Here we compare 14 films with (110) faces by their mean nearest-neighbour distance and surface energy. The values are not measured but calculated, with PET-OMAD-S in UPET 0.3.1.

| crystal | crystal structure | film | mean nearest-neighbour distance (Å) | surface energy (J/m²) |
|---|---|---|---|---|
| HfTi3N4(110) | P4/mmm | 10.9 Å | 2.07 | 1.31 |
| TiNbC2(110) | P4/mmm | 11.0 Å | 2.13 | 1.69 |
| ZnS(110) | zinc blende | 17.0 Å | 2.29 | 0.51 |
| GaP(110) | zinc blende | 9.7 Å | 2.33 | 0.88 |
| TiSi(110) | Pnma | 7.9 Å | 2.43 | 2.03 |
| Li2GaPTe(110) | P4/mmm | 7.6 Å | 2.52 | 0.36 |
| HfPtSi(110) | half-Heusler | 8.6 Å | 2.52 | 2.15 |
| ZrSi2(110) | Fddd | 8.8 Å | 2.54 | 2.03 |
| CdSe(110) | zinc blende | 6.5 Å | 2.59 | 0.37 |
| AgCl(110) | rock salt | 9.6 Å | 2.65 | 0.40 |
| In2Pt(110) | antifluorite | 9.0 Å | 2.72 | 0.96 |
| HfRu(110) | CsCl type | 6.9 Å | 2.72 | 2.39 |
| GePb(110) | zinc blende | 13.7 Å | 2.75 | 0.59 |
| NbSb2(110) | C2/m | 13.4 Å | 2.82 | 1.13 |

The surface energy ranges from 0.36 J/m² for Li2GaPTe(110) to 2.39 J/m² for HfRu(110). In this table, surface energy and mean nearest-neighbour distance show no clear relation to each other.